## Longitudinal speed of sound and volume per atom for a set of crystals that contain antimony

Using SIESTA at the PBE+D3(BJ) level, we obtained the longitudinal speed of sound and volume per atom of 12 crystals that contain antimony, as listed below.

```
crystal             longitudinal speed of sound (km/s)  volume per atom (Å³)
Na6BiSb (P-6m2)                                    3.4                 28.82
AlGa2In2Sb5 (Imm2)                                 3.9                 31.67
AlSb (zinc blende)                                 4.8                 29.48
Al4Sb3As (P-43m)                                   4.9                 27.79
Ba2LaSbO6 (C2/m)                                   5.0                 16.50
Ga4SbAsP2 (P-42m)                                  5.1                 23.36
InBSbP (R3m)                                       5.1                 21.97
Al2SbAs (P-4m2)                                    5.1                 26.18
Al2SbAs (P3m1)                                     5.2                 26.25
Al4SbAs3 (P-43m)                                   5.6                 24.64
Ba2InSbO6 (P4/mmm)                                 5.7                 15.01
Sr2InSbO6 (P4/mmm)                                 5.8                 14.24
```

With few exceptions, the longitudinal speed of sound is lower where the volume per atom is larger. For Al2SbAs (P3m1) and Ba2LaSbO6, the trend does not hold: the volume per atom is 26.25 Å³ for Al2SbAs (P3m1) and 16.50 Å³ for Ba2LaSbO6, whereas the longitudinal speed of sound is 5.2 km/s and 5.0 km/s, respectively, so the longitudinal speed of sound of Al2SbAs (P3m1) is higher.

A mean longitudinal speed of sound of 5.5 km/s is found for the 3 crystals that contain oxygen, and one of 4.8 km/s for all others. The longitudinal speed of sound ranges from 3.4 km/s for Na6BiSb to 5.8 km/s for Sr2InSbO6.